# Crystals of space group P-6m2: volume per atom and elastic constant C44

For each of 6 crystals of space group P-6m2, the table shows the volume per atom and elastic constant C44. These are calculated values (PBE+D3, CP2K 2026.2).

| crystal | volume per atom (Å³) | C44 (GPa) |
|---|---|---|
| Ba2Ag2AsP | 27.1 | 28 |
| Ba2Ag2BiP | 30.3 | 21 |
| Ga2SeS | 23.6 | 12 |
| In2SeS | 28.6 | 9 |
| AlBAsN | 15.8 | 8 |
| AlBSbN | 18.1 | 6 |

The elastic constant C44 mostly goes up with the volume per atom. Ba2Ag2BiP and Ba2Ag2AsP go against this. Ba2Ag2BiP has the larger volume per atom (30.3 Å³ against 27.1 Å³), yet its elastic constant C44 is lower (21 GPa against 28 GPa). The range of elastic constant C44 runs from 6 GPa for AlBSbN up to 28 GPa for Ba2Ag2AsP.